### Net spin moment per atom, formation energy, band gap on the k-point mesh and volume per atom of crystals that contain germanium

We calculated the net spin moment per atom, formation energy, band gap on the k-point mesh and volume per atom of 14 crystals that contain germanium with PBE+U, using VASP. The table collects the results. Zero stands for any gap under 0.1 eV.

| crystal | net moment per atom (μB) | formation energy (eV/atom) | gap on the k-point mesh (eV) | volume per atom (Å³) |
|---|---|---|---|---|
| Gd2CoGe2 (C2/m) | 2.9 | -0.70 | 0.00 | 20.5 |
| Eu3Pd4Si2Ge2 (Immm) | 1.9 | -0.73 | 0.00 | 21.5 |
| EuPtGe2 (Immm) | 1.8 | -0.73 | 0.00 | 21.2 |
| MnTl2Ge2O6 (Fdd2) | 0.5 | -1.79 | 2.37 | 17.9 |
| SrCrGeO5 (C2/c) | 0.2 | -2.46 | 0.17 | 12.8 |
| Li2CrGeO5 (Pmn2_1) | 0.2 | -2.18 | 1.08 | 10.9 |
| NiAg2Ge2O6 (Fdd2) | 0.2 | -1.41 | 0.81 | 14.7 |
| Fe3GeO5 (Pmn2_1) | 0.0 | -1.71 | 1.41 | 12.2 |
| MnAlGeO4 (Pnma) | 0.0 | -2.22 | 0.26 | 11.8 |
| MgFe3Ge2O8 (C2/m) | 0.0 | -1.99 | 2.01 | 11.9 |
| MnCu2GeO4 (Pc) | 0.0 | -1.46 | 0.62 | 14.2 |
| SrCo2Ge2O7 (Pmn2_1) | 0.0 | -2.07 | 2.09 | 14.7 |
| Mn2BeGeO4 (C222_1) | 0.0 | -1.96 | 1.75 | 13.1 |
| Eu2YSi2Ge3 (Fdd2) | 0.0 | -0.50 | 0.00 | 23.6 |

- The volume per atom ranges from 10.9 Å³ for Li2CrGeO5 up to 23.6 Å³ for Eu2YSi2Ge3.
- Crystals with a larger volume per atom mostly have a higher formation energy too.
- Compare SrCo2Ge2O7 and Fe3GeO5. The volume per atom of SrCo2Ge2O7 is larger, 14.7 Å³ against 12.2 Å³, but its formation energy is lower: -2.07 eV/atom against -1.71 eV/atom.
- The 10 crystals that contain oxygen have a mean volume per atom of 13.4 Å³. The others average 21.7 Å³.